## Table of effective electron mass, band gap and effective hole mass for crystals that contain sulfur

The table lists the calculated effective electron mass, band gap and effective hole mass of 7 crystals that contain sulfur, obtained with rev-vdW-DF2 in VASP. Before these calculations, the structures were relaxed with r2SCAN+D3(BJ). Mean atomic mass is fixed by the formula and needs no calculation.

```
crystal          electron mass (mₑ)  band gap (eV)  mean atomic mass (u)  hole mass (mₑ)
ZrHfTiS6 (R3)                  0.65            0.5                 56.66             0.7
Ga4SeS3 (Cm)                   0.17            1.3                 56.76             0.4
Sn3SeS5 (R3)                   0.40            1.2                 66.16             1.1
SiSnSe3S (P3m1)                0.35            0.3                 69.29             0.5
In2SeS (R3m)                   0.10            0.5                 85.17             0.2
Hf3SeS5 (R3)                   0.57            0.9                 86.08             0.7
Sn3Se5S (Cm)                   0.32            0.6                 87.01             0.4
```

The largest effective electron mass, 0.65 mₑ, belongs to ZrHfTiS6, the smallest, 0.10 mₑ, to In2SeS. Crystals with a larger effective hole mass generally have a larger effective electron mass. Sn3SeS5 departs from this: its effective hole mass is larger than that of ZrHfTiS6 (1.1 mₑ against 0.7 mₑ), yet its effective electron mass is smaller (0.40 mₑ against 0.65 mₑ).